# Computed defect formation energy and density of states near the Fermi level for a set of point defects in crystals that contain titanium

For 8 point defects in crystals that contain titanium, the table gives the defect formation energy and density of states near the Fermi level as calculated with LDA. The calculations were run in VASP.

```json
[
  {"crystal": "Ti4CN", "crystal structure": "Cmmm", "defect": "N vacancy, cell of 23 atoms", "defect formation energy (eV)": 5.6, "DOS within 0.4 eV of the Fermi level (states/eV per atom)": 0.72},
  {"crystal": "Ti3WN4", "crystal structure": "P-3m1", "defect": "N vacancy (next to 6 Ti), cell of 31 atoms", "defect formation energy (eV)": 4.3, "DOS within 0.4 eV of the Fermi level (states/eV per atom)": 0.47},
  {"crystal": "HfTi2WSi8", "crystal structure": "Pm", "defect": "Ti vacancy (site 1 of 2), cell of 23 atoms", "defect formation energy (eV)": 2.3, "DOS within 0.4 eV of the Fermi level (states/eV per atom)": 0.31},
  {"crystal": "Ti4VCrC4", "crystal structure": "C2/m", "defect": "C vacancy (next to 1 Cr, 3 Ti and 2 V), cell of 29 atoms", "defect formation energy (eV)": 1.8, "DOS within 0.4 eV of the Fermi level (states/eV per atom)": 0.64},
  {"crystal": "TiCu", "crystal structure": "P4/nmm", "defect": "Ti-on-Cu antisite, −1.5% biaxial strain in the (001) plane, cell of 32 atoms", "defect formation energy (eV)": 1.6, "DOS within 0.4 eV of the Fermi level (states/eV per atom)": 0.74},
  {"crystal": "Ti3NbC4", "crystal structure": "R-3m", "defect": "C vacancy (next to 6 Ti), cell of 31 atoms", "defect formation energy (eV)": 0.9, "DOS within 0.4 eV of the Fermi level (states/eV per atom)": 0.28},
  {"crystal": "Ti2InAg", "crystal structure": "P4mm", "defect": "Ag-on-In antisite, cell of 32 atoms", "defect formation energy (eV)": -0.3, "DOS within 0.4 eV of the Fermi level (states/eV per atom)": 0.88},
  {"crystal": "Ti4CN3", "crystal structure": "Pmmm", "defect": "N-on-C antisite, cell of 32 atoms", "defect formation energy (eV)": -2.4, "DOS within 0.4 eV of the Fermi level (states/eV per atom)": 0.38}
]
```

The defect formation energy ranges from -2.4 eV for the N-on-C antisite in Ti4CN3 to 5.6 eV for the N vacancy in Ti4CN. Knowing the defect formation energy of a crystal in this set says little about its density of states near the Fermi level.